Given: the formation energies of 6 crystals of space group R-3m that contain tungsten, as calculated with PBE in Quantum ESPRESSO. The formula alone fixes the mean atomic mass, so it is not a result of the calculations.

```
crystal,formation energy (eV/atom),mean atomic mass (u)
Nb4WC5,-0.4541,61.55
Hf3WC4,-0.7393,95.92
Ta4WC5,-0.4779,96.77
Cr7W6,0.0609,112.85
Ta2Ag3W3,0.7570,154.63
TaW4,-0.0757,183.26
```

The formation energy ranges from -0.7393 eV/atom for Hf3WC4 to 0.7570 eV/atom for Ta2Ag3W3. Where the mean atomic mass is higher, the formation energy tends to be higher as well. An exception: Hf3WC4 has a higher mean atomic mass than Nb4WC5 (95.92 u against 61.55 u), and still its formation energy of -0.7393 eV/atom is lower than that of Nb4WC5, -0.4541 eV/atom. Averaged over the 3 crystals that contain carbon, the formation energy is -0.5571 eV/atom, against 0.2474 eV/atom for the others.